Calculated minimum direct gaps of crystals that contain oxygen

Using VASP with PBEsol+U, we computed the minimum direct gaps for a set of 8 crystals that contain oxygen, listed in the table that follows. Before these calculations, all structures had been relaxed with PBE. One column, the mean atomic mass, is simply worked out from the formula rather than calculated.

| crystal | mean atomic mass (u) | minimum direct gap (eV) |
|---|---|---|
| TiSnO4 (I-4m2) | 38 | 3.0 |
| Ca2TiSnO6 (P4/mmm) | 34 | 2.8 |
| NaGaO2 (Pna2_1) | 31 | 2.8 |
| Sr2TiSnO6 (P4/mmm) | 44 | 2.7 |
| MgZnO2 (P4/mmm) | 30 | 2.7 |
| Sr2HfTiO6 (P4/mmm) | 50 | 2.5 |
| Ba2TiSnO6 (P4/mmm) | 54 | 1.9 |
| TiTa2SnO8 (I-42m) | 55 | 0.7 |

TiSnO4 stands out with the largest minimum direct gap in the table (3.0 eV), and TiTa2SnO8 has the smallest minimum direct gap (0.7 eV). Sorting the table by mean atomic mass shows that the minimum direct gap mostly goes the other way, so a higher mean atomic mass tends to go with a smaller minimum direct gap.

Not every crystal fits, though. TiSnO4 has a mean atomic mass of 38 u against 30 u for MgZnO2, but its minimum direct gap, at 3.0 eV, is larger than the 2.7 eV of MgZnO2. A clean group trend shows up in Ca2TiSnO6 2.8 eV, Sr2TiSnO6 2.7 eV, Ba2TiSnO6 1.9 eV. As one element moves down its group, the minimum direct gap goes down each time. A nearly equal mean atomic mass, 54 u for Ba2TiSnO6 and 55 u for TiTa2SnO8, does not mean a similar minimum direct gap: here it is 1.9 eV against 0.7 eV.